This table covers 11 crystals of four elements. For each crystal it gives the bulk modulus, elastic constant C33 and mean nearest-neighbour distance. The values come from calculations with SevenNet-l3i5 in SevenNet 0.13.0.

\begin{tabular}{lrrrr}
\hline
crystal & structure & bulk modulus (GPa) & C33 (GPa) & mean nearest-neighbour distance (Å) \\
\hline
ZnPbSb4O12 & P-31m & 101.01 & 109.70 & 2.06 \\
CdHg2Te2Se & I-4m2 & 36.73 & 44.14 & 2.81 \\
TiCd2SiO6 & P4/mmm & 207.87 & 274.96 & 1.98 \\
HfTiCO & R3m & 181.11 & 265.37 & 2.21 \\
Ba2MnSnO6 & P4/mmm & 127.94 & 234.64 & 2.19 \\
Cr4FeCoB4 & P4/m & 305.55 & 425.28 & 2.04 \\
InAuPdSn & P3m1 & 80.52 & 126.99 & 2.80 \\
Hf2TaC2N & P-3m1 & 268.05 & 439.28 & 2.27 \\
MgZn3Si4N8 & R-3m & 246.38 & 426.46 & 2.00 \\
Hf8Al4CN3 & P-3m1 & 144.34 & 242.39 & 2.42 \\
Sc2GaInS6 & R3 & 71.21 & 106.85 & 2.50 \\
\hline
\end{tabular}

Crystals with a higher elastic constant C33 mostly have a higher bulk modulus as well. Not every pair follows the trend. For InAuPdSn, the elastic constant C33 is 126.99 GPa and the bulk modulus is 80.52 GPa. For ZnPbSb4O12, they are 109.70 GPa and 101.01 GPa. So InAuPdSn has the higher elastic constant C33 but the lower bulk modulus. The highest elastic constant C33 in the table belongs to Hf2TaC2N, at 439.28 GPa. The lowest belongs to CdHg2Te2Se, at 44.14 GPa. Not every crystal here has been made. These calculations cannot tell which ones can be. Some are known only from calculations.